## Table of band gap and effective hole mass for crystals of four elements

For 7 crystals of four elements, band gap and effective hole mass were computed at the GLLB-SC level with GPAW 26.7.0, as listed below. All geometries come from a prior relaxation with r2SCAN+rVV10.

```
crystal	structure	band gap (eV)	hole mass (mₑ)
Mo4Te5Se2S	Cm	0.701	1.56
Bi3SbTe5Se	Cm	0.728	0.17
Ge4Te2SeS	Pm	0.815	0.24
Sn4Te2SeS	Pm	0.931	0.21
SnPbSeS	Amm2	1.288	0.19
ScGe2SbS5	P3m1	1.297	1.06
ScPbPCl2	P-6m2	2.640	1.31
```

The effective hole mass is largest for Mo4Te5Se2S at 1.56 mₑ and smallest for Bi3SbTe5Se at 0.17 mₑ. No clear relation between band gap and effective hole mass appears in this table. SnPbSeS: band gap 1.288 eV, effective hole mass 0.19 mₑ. ScGe2SbS5: band gap 1.297 eV, effective hole mass 1.06 mₑ. Close in band gap, far apart in effective hole mass.